Results for crystals of space group P6_3/mmc: net spin moment per atom and volume per atom

For 8 crystals of space group P6_3/mmc, net spin moment per atom and volume per atom were calculated with PBE in VASP 6.6.1 and are given in the table.

| crystal | net moment per atom (μB) | volume per atom (Å³) |
|---|---|---|
| V2Mn2AlB3 | 0.385 | 10.67 |
| EuAgAs | 2.332 | 23.81 |
| TaInCo6 | 0.733 | 12.60 |
| BaLa2V5 | 0.000 | 24.56 |
| Co3Mo2Si | 0.001 | 12.08 |
| Cr2Ge3As4 | 0.639 | 18.93 |
| V3Al3B5 | 0.000 | 11.30 |
| Nb2Ni3Si | 0.031 | 13.14 |

The data gave no sign of a clear link between net spin moment per atom and volume per atom.